# Crystals of space group P-43m, calculated band gap, density and mean nearest-neighbour distance

The table lists 9 crystals of space group P-43m with their band gap, density and mean nearest-neighbour distance, calculated with revPBE+D3(BJ) in CP2K. It should be kept in mind that revPBE+D3(BJ) usually gives band gaps smaller than those measured.

```
crystal,band gap (eV),density (g/cm³),mean nearest-neighbour distance (Å)
Ga4Sb3As,0.00,5.526,2.565
Hg4Te3Se,0.00,7.830,2.745
GaIn3As4,0.00,5.532,2.538
Ga3InAs4,0.19,5.408,2.481
GaB3P4,0.39,3.571,2.023
Zn4Se3O,0.42,5.502,2.197
GaIn3P4,0.90,4.663,2.441
Cd4SeS3,1.06,5.032,2.549
GaAl3As4,1.25,4.193,2.435
```

As a rule, the density rises with the mean nearest-neighbour distance in this table. An exception is GaIn3P4: its mean nearest-neighbour distance is larger than that of Zn4Se3O (2.441 Å against 2.197 Å), yet its density is lower (4.663 g/cm³ against 5.502 g/cm³). Of all entries, the mean nearest-neighbour distance is largest for Hg4Te3Se, at 2.745 Å, and smallest for GaB3P4, at 2.023 Å.